# Band gap and volume per atom of crystals of space group I4_1/amd that contain oxygen from calculation

Calculations with PBE in CP2K supply the band gap and volume per atom of 10 crystals of space group I4_1/amd that contain oxygen, and the table collects the results.

| crystal | band gap (eV) | volume per atom (Å³) |
|---|---|---|
| YTaO4 | 4.44 | 14.783 |
| YAsO4 | 3.49 | 13.596 |
| VO2 | 0.00 | 11.069 |
| RuO2 | 0.00 | 12.384 |
| HfSnO4 | 2.42 | 13.230 |
| CaWO4 | 4.46 | 15.547 |
| IrO2 | 0.00 | 12.392 |
| MgO2 | 0.00 | 13.283 |
| LaPO4 | 5.40 | 14.182 |
| CsReO4 | 4.44 | 23.414 |

CsReO4 stands out with a volume per atom of 23.414 Å³, the largest in the table, while the volume per atom of VO2, at 11.069 Å³, is the smallest. If we order the crystals by band gap, we see that those with a larger band gap mostly also have a larger volume per atom, though not in every case. LaPO4 and CsReO4 run against this tendency. LaPO4 has the larger band gap (5.40 eV against 4.44 eV), while its volume per atom of 14.182 Å³ is smaller than the 23.414 Å³ of CsReO4. CaWO4 and CsReO4 have nearly the same band gap, 4.46 eV and 4.44 eV, yet their volume per atom differs clearly, at 15.547 Å³ and 23.414 Å³ respectively.